**Ionisation energy, mean nearest-neighbour distance and band gap for films with (11-20) faces**

The table below gives calculated ionisation energy, mean nearest-neighbour distance and band gap for 13 films with (11-20) faces, obtained with PBE as implemented in the unnamed plane-wave code.

| crystal | crystal structure | film | ionisation energy (eV) | mean nearest-neighbour distance (Å) | band gap (eV) |
|---|---|---|---|---|---|
| GaInAsN(11-20) | – | 7 Å, As at the surface | 4.59 | 2.18 | 0.208 |
| CuInS2(11-20) | P6_3/mmc | 5.9 Å | 5.53 | 2.27 | 1.054 |
| MgSnO3(11-20) | R-3 | 10.7 Å | 6.74 | 2.03 | 1.307 |
| CdTe(11-20) | wurtzite | 7.0 Å | 5.49 | 2.81 | 1.765 |
| CdHgS2(11-20) | R3m | 6.3 Å | 5.76 | 2.50 | 1.285 |
| LuYSe2F2(11-20) | R-3m | 8.1 Å | 5.26 | 2.45 | 2.251 |
| Zn2SeS(11-20) | P3m1 | 5.9 Å | 6.00 | 2.34 | 2.346 |
| WO3(11-20) | P6/mmm | 12.4 Å | 7.01 | 1.91 | 0.720 |
| MgCd2O3(11-20) | P3m1 | 5.2 Å | 5.43 | 2.02 | 1.186 |
| Na6BiSb(11-20) | P-6m2 | 5.4 Å | 2.96 | 3.10 | 0.408 |
| KBrO3(11-20) | R3m | 15.1 Å | 6.43 | 1.91 | 4.172 |
| NaLaSeO(11-20) | R3m | 10.0 Å | 4.22 | 2.46 | 1.792 |
| BN(11-20) | wurtzite | 7.7 Å | 6.63 | 1.50 | 3.976 |

As a rule, though not without exception, a higher ionisation energy is accompanied by a smaller mean nearest-neighbour distance in this set. One counter-example is CdHgS2(11-20), whose ionisation energy of 5.76 eV is higher than the 4.59 eV of GaInAsN(11-20). Even so, its mean nearest-neighbour distance is larger, at 2.50 Å compared with 2.18 Å. The values of ionisation energy span from 2.96 eV (Na6BiSb(11-20)) up to 7.01 eV (WO3(11-20)).